This table holds calculated minimum direct gaps for 7 crystals of space group P-6m2. The method is r2SCAN+rVV10, and the program is VASP 6.6.1. The geometries come from an earlier relaxation with rev-vdW-DF2. Unlike the other columns, mean atomic mass is taken from the formula rather than calculated.

| crystal | mean atomic mass (u) | minimum direct gap (eV) |
|---|---|---|
| WTeSe | 130.1 | 0.68 |
| WMoTe2Se2 | 115.5 | 0.44 |
| Ge3SnBr8 | 81.3 | 2.36 |
| GaB5P3N3 | 21.6 | 0.78 |
| ZnGeSeS | 62.3 | 0.57 |
| HgSnS2 | 95.9 | 0.25 |
| W3MoSe8 | 106.6 | 1.33 |

The largest minimum direct gap belongs to Ge3SnBr8 (2.36 eV), the smallest to HgSnS2 (0.25 eV). Here mean atomic mass says little about minimum direct gap.